**Results for films with (10-10) faces: band gap, ionisation energy and electron affinity**

This entry records the band gap, ionisation energy and electron affinity of 6 films with (10-10) faces. The values came from PBEsol+D3(BJ) calculations run in GPAW 26.7.0. Geometry: relaxed with r2SCAN prior to the calculations recorded here.

| crystal | crystal structure | film | band gap (eV) | ionisation energy (eV) | electron affinity (eV) |
|---|---|---|---|---|---|
| ZnSe(10-10) | wurtzite | 14.0 Å | 1.6 | 5.72 | 4.12 |
| MgZnSe2(10-10) | R-3m | 5.5 Å | 1.0 | 5.19 | 4.18 |
| AlN(10-10) | P6_3/mmc | 8.6 Å | 1.9 | 4.82 | 2.90 |
| Cs3BrCl2(10-10) | P-3m1 | 8.6 Å | 3.4 | 5.11 | 1.68 |
| HgS(10-10) | wurtzite | 14.4 Å | 0.3 | 5.57 | 5.24 |
| AlGaInAs3(10-10) | P6_3mc | 10.6 Å | 0.8 | 4.88 | 4.05 |

The table showed a tendency for the band gap to be smaller in crystals whose electron affinity was larger. One case ran the other way: ZnSe(10-10), with the larger electron affinity (4.12 eV against 4.05 eV for AlGaInAs3(10-10)), had a band gap of 1.6 eV, larger than the 0.8 eV of AlGaInAs3(10-10). The band gap was largest for Cs3BrCl2(10-10) (3.4 eV) and smallest for HgS(10-10) (0.3 eV).